The table below lists the maximum shift of a host atom and outward shift of the neighbours of 18 point defects in crystals that contain platinum, as calculated with EAM in LAMMPS 22 Jul 2025.

\begin{tabular}{lrrrr}
\hline
crystal & crystal structure & defect & max. shift of a host atom (Å) & mean outward shift of neighbours (Å) \\
\hline
FeNiPt2 & P4/mmm & Pt-on-Fe antisite, cell of 32 atoms & 0.04 & 0.036 \\
CoPt & P4/mmm & Pt-on-Co antisite, cell of 32 atoms & 0.04 & 0.033 \\
FeCo2Ni4Pt & P-4m2 & Pt-on-Fe antisite, cell of 32 atoms & 0.03 & 0.024 \\
Co2PdPt & Cmmm & Pd-on-Pt antisite, cell of 32 atoms & 0.02 & 0.013 \\
FeNi6Pt & P4/mmm & Fe-on-Ni antisite (next to 8 Ni and 4 Pt), cell of 32 atoms & 0.01 & 0.000 \\
PdPt & P4/mmm & Pt-on-Pd antisite, cell of 32 atoms & 0.01 & -0.005 \\
CoCu6Pt & P4/mmm & Cu-on-Pt antisite, cell of 32 atoms & 0.02 & -0.014 \\
FePt3 & Cu3Au type & Fe vacancy, cell of 31 atoms & 0.02 & -0.023 \\
Cu3AgPt & R3m & Pt-on-Ag antisite, cell of 35 atoms & 0.06 & -0.024 \\
FeNi3Pt4 & P-4m2 & Fe vacancy, cell of 31 atoms & 0.07 & -0.030 \\
CoCuPt2 & Pmmm & Cu vacancy, cell of 31 atoms & 0.07 & -0.036 \\
Pd2Pt & P-3m1 & Pd vacancy (next to 6 Pd and 6 Pt), cell of 23 atoms & 0.08 & -0.038 \\
Fe2PdPt & I4/mmm & Pt vacancy, cell of 31 atoms & 0.08 & -0.038 \\
PdPt2 & I4/mmm & Pd vacancy, cell of 26 atoms & 0.06 & -0.041 \\
FeNi2Pt & Cmmm & Fe vacancy, cell of 31 atoms & 0.18 & -0.045 \\
AuPt7 & Fm-3m & Au vacancy, cell of 31 atoms & 0.06 & -0.060 \\
CuPt & R-3m & Pt vacancy, cell of 31 atoms & 0.07 & -0.068 \\
Al2Pt & antifluorite & Pt vacancy, cell of 47 atoms & 0.27 & -0.270 \\
\hline
\end{tabular}

With 0.036 Å, the Pt-on-Fe antisite in FeNiPt2 shows the largest outward shift of the neighbours of the set, while the Pt vacancy in Al2Pt, with -0.270 Å, shows the smallest. The maximum shift of a host atom and the outward shift of the neighbours tend to move in opposite directions: where the maximum shift of a host atom is larger, the outward shift of the neighbours is mostly smaller. An exception is the Pt-on-Fe antisite in FeNiPt2 compared with the Pt-on-Pd antisite in PdPt: its maximum shift of a host atom is larger, 0.04 Å against 0.01 Å, yet its outward shift of the neighbours, 0.036 Å, is larger than the -0.005 Å of the Pt-on-Pd antisite in PdPt.